For 7 crystals of space group R-3m that contain nitrogen, the following table gives the band gaps as calculated with HSE03 in VASP 6.6.1. All calculations start from crystal structures relaxed with PBE. The mean atomic mass is not a result of the calculations. It follows directly from the formula.

| crystal | band gap (eV) | mean atomic mass (u) |
|---|---|---|
| ZrRuN2 | 1.4 | 55 |
| Ge3Sn3N8 | 1.6 | 49 |
| ScInN2 | 2.8 | 47 |
| Si2Ge3SnN8 | 2.2 | 36 |
| ScGaN2 | 2.5 | 36 |
| GaAlN2 | 3.2 | 31 |
| Si3Ge3N8 | 2.7 | 30 |

- The band gap and the mean atomic mass mostly pull in opposite directions here: a larger band gap usually comes with a lower mean atomic mass.
- Not every crystal fits, though. ScInN2 has a larger band gap than Si2Ge3SnN8 (2.8 eV against 2.2 eV), yet a higher mean atomic mass (47 u against 36 u).
- Looking down the band gap column, the largest value belongs to GaAlN2 (3.2 eV) and the smallest to ZrRuN2 (1.4 eV).